## Calculated band gaps for crystals of two elements

This table collects calculated band gaps for 9 crystals of two elements. The method throughout is G0W0@PBEsol, and the program is VASP 6.6.1. Before these calculations, the structures had been relaxed with another method, r2SCAN+D3(BJ). The mean atomic mass is given from the formula of each crystal. No calculation of the structure enters it.

| crystal | band gap (eV) | mean atomic mass (u) |
|---|---|---|
| AuCl3 (P2_1/c) | 2.8 | 75.8 |
| GaSe (R3m) | 1.9 | 74.3 |
| BrF3 (Cmc2_1) | 5.4 | 34.2 |
| BiI (C2/m) | 1.3 | 167.9 |
| SnSe2 (Ibam) | 2.3 | 92.2 |
| SiSe2 (Ibam) | 3.1 | 62.0 |
| HfCl4 (P2/c) | 6.4 | 64.1 |
| MgI2 (CdI2 type) | 5.2 | 92.7 |
| HfSe2 (CdI2 type) | 1.2 | 112.1 |

Among these crystals the band gap is largest for HfCl4 and smallest for HfSe2, with values of 6.4 eV and 1.2 eV. Broadly, the band gap moves against the mean atomic mass: a higher mean atomic mass mostly goes with a smaller band gap.

Compare MgI2 with GaSe: the mean atomic mass of MgI2 is higher (92.7 u against 74.3 u), while its band gap is larger (5.2 eV against 1.9 eV). This runs against the tendency. Of the crystals listed, 4 contain selenium. Their mean band gap is 2.1 eV, while that of the others is 4.2 eV.